We calculated the net spin moment per atom and formation energy of 11 crystals of space group F-43m with PBE, using SIESTA 5.4.2. The results are given in the table. The mean atomic mass needs no calculation. It follows from the formula.

```
crystal     net moment per atom (μB)  formation energy (eV/atom)  mean atomic mass (u)
MnCoNi2                         1.59                       0.036                 57.81
FeCoNi2                         1.43                       0.012                 58.04
Cr4CdFeS8                       1.14                      -0.724                 45.19
CoNi2Ru                         1.10                       0.215                 69.35
MgCr4CuSe8                      0.79                      -0.600                 66.26
Fe5NiO8                         0.76                      -1.229                 33.28
MnFe5O8                         0.64                      -1.414                 33.01
Li5V4O8                         0.53                      -2.165                 21.56
SrCaNbFeO6                      0.49                      -2.607                 37.24
GaMo4Te8                        0.07                      -0.175                113.41
Al4CdCuO8                       0.07                      -2.336                 29.42
```

Averaged over the 3 crystals that contain cobalt, the net spin moment per atom is 1.37 μB. The other crystals average 0.56 μB. Crystals with a larger net spin moment per atom mostly have a higher formation energy as well. An exception is MnFe5O8. Its net spin moment per atom is larger than that of GaMo4Te8 (0.64 μB against 0.07 μB), but its formation energy is lower: -1.414 eV/atom against -0.175 eV/atom.